The table lists mean nearest-neighbour distance and surface energy for 11 films with (110) faces, calculated with PET-OMat-S in UPET.

<table>
<tr><th>crystal</th><th>crystal structure</th><th>film</th><th>mean nearest-neighbour distance (Å)</th><th>surface energy (J/m²)</th></tr>
<tr><td>TiRu(110)</td><td>CsCl type</td><td>13.1 Å</td><td>2.623</td><td>2.5</td></tr>
<tr><td>AlFe3(110)</td><td>Fm-3m</td><td>4.1 Å</td><td>2.404</td><td>2.1</td></tr>
<tr><td>Sn2SeS3(110)</td><td>Imm2</td><td>5.2 Å</td><td>2.521</td><td>0.2</td></tr>
<tr><td>CdS(110)</td><td>zinc blende</td><td>10.3 Å</td><td>2.523</td><td>0.4</td></tr>
<tr><td>HfCoSi(110)</td><td>half-Heusler</td><td>10.2 Å</td><td>2.412</td><td>1.6</td></tr>
<tr><td>GeSnSe2(110)</td><td>Cmc2_1</td><td>4.2 Å</td><td>2.640</td><td>0.1</td></tr>
<tr><td>Co2Pd(110)</td><td>I4/mmm</td><td>5.5 Å</td><td>2.448</td><td>2.0</td></tr>
<tr><td>GeO2(110)</td><td>rutile</td><td>15.7 Å</td><td>1.877</td><td>0.8</td></tr>
<tr><td>In2Si2O7(110)</td><td>C2/m</td><td>5.2 Å</td><td>1.735</td><td>0.8</td></tr>
<tr><td>NbAlRu2(110)</td><td>Heusler</td><td>8.7 Å</td><td>2.623</td><td>2.5</td></tr>
<tr><td>HfPtSe2S2(110)</td><td>Imm2</td><td>10.6 Å</td><td>2.455</td><td>0.5</td></tr>
</table>

No clear relation between mean nearest-neighbour distance and surface energy is seen in this table. TiRu(110) and GeSnSe2(110) have nearly the same mean nearest-neighbour distance (2.623 Å and 2.640 Å) but clearly different surface energies (2.5 J/m² and 0.1 J/m²).